Calculated densities of states near the Fermi level of crystals that contain germanium

This table holds calculated densities of states near the Fermi level for 17 crystals that contain germanium. The method was PBEsol, and the program was Elk. The crystal structures were relaxed beforehand with PBE. Mean atomic mass comes from the formula, not from the calculations.

```
crystal             DOS within 0.2 eV of the Fermi level (states/eV per atom)  mean atomic mass (u)
V3Ge (Pm-3n)                                                             1.47                  56.4
SiGe2 (fluorite)                                                         0.52                  57.8
MoSiGe (I4mm)                                                            0.14                  65.6
NiGe (CsCl type)                                                         0.53                  65.7
CoGe (CsCl type)                                                         0.68                  65.8
Zn5Ge (R32)                                                              0.23                  66.6
Ge3Sn (P3m1)                                                             0.10                  84.1
NbGe2Sn (P-4m2)                                                          0.76                  89.2
Pd2Ge (P6_3/mmc)                                                         0.56                  95.2
GeSn (NiAs type)                                                         0.49                  95.7
Ge3Pb (P3m1)                                                             0.20                 106.3
Pt2SiGe (P4/mmm)                                                         0.50                 122.7
TaGe (zinc blende)                                                       0.86                 126.8
TaWGe2 (P4/mmm)                                                          0.80                 127.5
PtGe (CsCl type)                                                         0.50                 133.9
Hf2Ge (I4/mcm)                                                           0.40                 143.2
Ta3Ge (Pm-3n)                                                            1.10                 153.9
```

The density of states near the Fermi level is highest for V3Ge and lowest for Ge3Sn. The two values are 1.47 states/eV per atom and 0.10 states/eV per atom. No clear trend links the density of states near the Fermi level to the mean atomic mass here. Mean density of states near the Fermi level: 0.92 states/eV per atom for the 3 crystals that contain tantalum, 0.51 states/eV per atom for the others.